# Calculated mean nearest-neighbour distance, density and formation energy for crystals that contain oxygen

Each row below is one of 8 crystals that contain oxygen, with its mean nearest-neighbour distance, density and formation energy as calculated by MACE using MACE-MPA-0.

| crystal | structure | mean nearest-neighbour distance (Å) | density (g/cm³) | formation energy (eV/atom) |
|---|---|---|---|---|
| NaNO2 | Imm2 | 1.586 | 2.04 | −1.03 |
| Al3NO3 | R-3m | 1.862 | 3.63 | −2.64 |
| LiAgGeO3 | Pmm2 | 1.875 | 4.72 | −1.44 |
| SiGe2SnO8 | Pmmm | 1.887 | 5.79 | −1.92 |
| TaNb3Ga4O16 | C2 | 1.950 | 6.21 | −2.46 |
| SrGeO3 | cubic perovskite | 2.087 | 6.04 | −2.35 |
| SrTiSnPbO6 | P4/mmm | 2.161 | 7.04 | −2.39 |
| SrHf2PbO6 | P4/nbm | 2.201 | 8.84 | −3.14 |

The mean nearest-neighbour distance spans from 1.586 Å for NaNO2 up to 2.201 Å for SrHf2PbO6. On the whole, mean nearest-neighbour distance and density rise together here: a larger mean nearest-neighbour distance usually comes with a higher density. The trend does not hold for SrGeO3 and TaNb3Ga4O16. SrGeO3 has a larger mean nearest-neighbour distance than TaNb3Ga4O16 (2.087 Å and 1.950 Å). Its density of 6.04 g/cm³ is still lower than the 6.21 g/cm³ of TaNb3Ga4O16.